We calculated the elastic constant C11 and volume per atom for 12 crystals of space group P-6m2, using PET-MAD-S 1.6 in UPET, and collected the results in the table that follows.

<table>
<tr><th>crystal</th><th>C11 (GPa)</th><th>volume per atom (Å³)</th></tr>
<tr><td>NbMo3N4</td><td>432</td><td>10.237</td></tr>
<tr><td>HfNb5N6</td><td>492</td><td>10.828</td></tr>
<tr><td>Hf2NbMoN4</td><td>472</td><td>10.834</td></tr>
<tr><td>Al3InC3</td><td>234</td><td>13.695</td></tr>
<tr><td>InCuPd2</td><td>100</td><td>17.846</td></tr>
<tr><td>HfGaP2F</td><td>77</td><td>18.760</td></tr>
<tr><td>Zr7Nb2</td><td>173</td><td>22.042</td></tr>
<tr><td>KTiPBr2</td><td>60</td><td>28.318</td></tr>
<tr><td>BaInPt</td><td>88</td><td>29.912</td></tr>
<tr><td>SnPbAs2</td><td>53</td><td>30.284</td></tr>
<tr><td>KHfPBr2</td><td>67</td><td>30.795</td></tr>
<tr><td>KZrPBr2</td><td>62</td><td>31.413</td></tr>
</table>

- Looking across the table, a higher elastic constant C11 tends to come with a smaller volume per atom.
- An exception is KHfPBr2: its elastic constant C11 is higher than that of KTiPBr2 (67 GPa against 60 GPa), yet its volume per atom is larger (30.795 Å³ against 28.318 Å³).
- Likewise, if you compare KZrPBr2 with SnPbAs2, you find that the elastic constant C11 of KZrPBr2 is higher, at 62 GPa versus 53 GPa, but the volume per atom of KZrPBr2 (31.413 Å³) is larger than that of SnPbAs2 (30.284 Å³).
- HfNb5N6 comes out with the highest elastic constant C11 in the table, 492 GPa, while SnPbAs2 has the lowest, 53 GPa.